## Shear modulus, density, minimum optical phonon frequency and Poisson's ratio in crystals of four elements, computed values

The table lists 15 crystals of four elements. For each one it gives the shear modulus, density, minimum optical phonon frequency and Poisson's ratio. All values were calculated with SevenNet-0 in SevenNet.

| crystal | structure | shear modulus (GPa) | density (g/cm³) | min. optical phonon at Γ (cm⁻¹) | Poisson's ratio |
|---|---|---|---|---|---|
| Co3IrSi3Ge | R3 | 60.46 | 9.1 | 109.85 | 0.351 |
| ZrHfSeC | R3m | 71.90 | 9.1 | 107.95 | 0.287 |
| Ti2NbSnO8 | Imm2 | 77.85 | 5.2 | 87.57 | 0.315 |
| La4SeSO4 | P2/m | 41.95 | 5.9 | 82.73 | 0.295 |
| AlFeBi2O6 | R3 | 52.37 | 8.3 | 75.78 | 0.200 |
| LuGa2Ni2C | I4/mmm | 42.10 | 8.4 | 67.79 | 0.356 |
| Al5AsP2N2 | R3m | 33.27 | 3.0 | 55.79 | 0.341 |
| Mg3Zn2CdS6 | Pm | 22.95 | 3.1 | 55.12 | 0.325 |
| TiTaNbAl9 | Fmm2 | 26.15 | 4.9 | 52.38 | 0.398 |
| CdSi2PbO7 | C2 | 44.39 | 5.6 | 52.23 | 0.333 |
| Y2TaP3O | Immm | 36.08 | 5.5 | 42.40 | 0.349 |
| Al2Ga4Sb3P3 | P-4m2 | 20.83 | 4.4 | 38.84 | 0.338 |
| Ba3Y2O5F2 | I4/mmm | 37.18 | 5.2 | -54.44 | 0.309 |
| Hf2TiNbN4 | Cmmm | 93.95 | 10.3 | -80.51 | 0.353 |
| LiHgPO4 | Pnma | 13.35 | 5.7 | -117.12 | 0.405 |

The shear modulus is highest for Hf2TiNbN4 (93.95 GPa) and lowest for LiHgPO4 (13.35 GPa). As a rule, a higher shear modulus comes with a higher density. There may be exceptions. The trend is not strict. For Ti2NbSnO8 the shear modulus is 77.85 GPa, for LuGa2Ni2C it is 42.10 GPa. So Ti2NbSnO8 has the higher shear modulus. But the density of Ti2NbSnO8 (5.2 g/cm³) is lower than that of LuGa2Ni2C (8.4 g/cm³). 3 crystals in the table contain niobium. Their mean shear modulus is 65.98 GPa. For the others, the mean is 39.74 GPa. Look at the sign of each phonon frequency. The program prints an imaginary frequency as a negative value. Such a value shows that the structure is not stable in this form. Some of these crystals are known only on paper. These calculations do not tell us which ones can be made.